**Table of elastic constant C12, elastic constant C13 and minimum optical phonon frequency for crystals that contain indium**

For 18 crystals that contain indium, the elastic constant C12, elastic constant C13 and minimum optical phonon frequency were calculated in SevenNet 0.13.0 with SevenNet-0+D3(BJ), and the table collects the results.

| crystal | structure | C12 (GPa) | C13 (GPa) | min. optical phonon at Γ (cm⁻¹) |
|---|---|---|---|---|
| Ga7InSe7S | P3m1 | 28.61 | 10.74 | 12 |
| Ga3InTe2Se2 | P3m1 | 24.94 | 11.19 | 15 |
| GaIn3Se3S | P3m1 | 32.54 | 15.07 | 19 |
| In2TeSe | P-3m1 | 23.80 | 15.24 | 12 |
| In2TeSe | P3m1 | 24.48 | 15.40 | 12 |
| In2SeS | P-3m1 | 35.47 | 16.85 | 20 |
| AlIn6Sb7 | R3 | 35.85 | 34.23 | 41 |
| CaInAs | P3m1 | 40.04 | 36.21 | 125 |
| In2BiAs | P-4m2 | 32.38 | 37.15 | 40 |
| AlIn4P5 | R3m | 49.71 | 45.18 | 40 |
| Al2GaIn4P7 | R3m | 54.37 | 49.56 | 30 |
| AlGa3In2P6 | P3m1 | 57.69 | 51.90 | 35 |
| La2TiInO6 | R-3 | 148.89 | 93.65 | 27 |
| Y2ScInN4 | R3m | 118.86 | 100.93 | 90 |
| AlIn3O6 | R3 | 147.51 | 109.02 | 126 |
| AlInCu2O4 | P-3m1 | 81.57 | 110.79 | 36 |
| ScInN2 | I4_1/amd | 129.14 | 125.44 | 130 |
| YGa2InO6 | P-3m1 | 129.28 | 130.81 | 86 |

AlIn3O6 (109.02 GPa) and AlInCu2O4 (110.79 GPa) were close in elastic constant C13 but far apart in minimum optical phonon frequency, at 126 cm⁻¹ and 36 cm⁻¹. Crystals with a higher elastic constant C13 mostly had a higher minimum optical phonon frequency as well. One exception was La2TiInO6: its elastic constant C13 was higher than that of AlIn6Sb7 (93.65 GPa against 34.23 GPa), yet its minimum optical phonon frequency was lower (27 cm⁻¹ against 41 cm⁻¹). Taken as a group, the 6 crystals that contain selenium averaged 15 cm⁻¹ in minimum optical phonon frequency, the remaining ones 67 cm⁻¹.